### Table of crystals of space group F-43m: formation energy, volume per atom and density

With r2SCAN in VASP, the formation energy, volume per atom and density were calculated for 15 crystals of space group F-43m. The results are listed in the table. The mean atomic mass is not a result of the calculations. It follows from the formula.

```
crystal,formation energy (eV/atom),volume per atom (Å³),density (g/cm³),mean atomic mass (u)
In2AuSb,0.102,24.439,9.31,137.09
TaAlAgIr,-0.322,15.859,13.30,127.01
InNiAgAu,-0.009,16.394,12.11,119.59
HfVMnOs,-0.286,14.508,13.58,118.65
Mg2TlCd,0.078,23.381,6.49,91.35
InCu2Ag,0.076,15.491,9.37,87.45
Mg2ZnTl,0.133,21.199,6.23,79.59
Mg2AuGe,-0.054,18.470,7.15,79.55
BaNaSnBiO6,-1.817,14.138,6.86,58.40
BaNaZrBiO6,-2.442,14.459,6.39,55.65
ZnIn4CdO8,-1.740,13.419,6.76,54.65
TiAlCo4,-0.152,11.600,7.41,51.76
LiMg2Ge,-0.121,18.507,2.88,32.05
Mg4ZrSnO8,-2.905,11.343,4.55,31.08
SiCO4,-1.809,13.235,2.18,17.35
```

The formation energy and the volume per atom tend to rise together. A higher formation energy is mostly found with a larger volume per atom. One exception is TiAlCo4 compared with BaNaZrBiO6: TiAlCo4 has the higher formation energy of the two (-0.152 eV/atom against -2.442 eV/atom), yet its volume per atom is smaller (11.600 Å³ against 14.459 Å³). The volume per atom ranges from 11.343 Å³ for Mg4ZrSnO8 to 24.439 Å³ for In2AuSb. A mean volume per atom of 13.319 Å³ is obtained for the 5 crystals that contain oxygen. The remaining crystals give 17.985 Å³.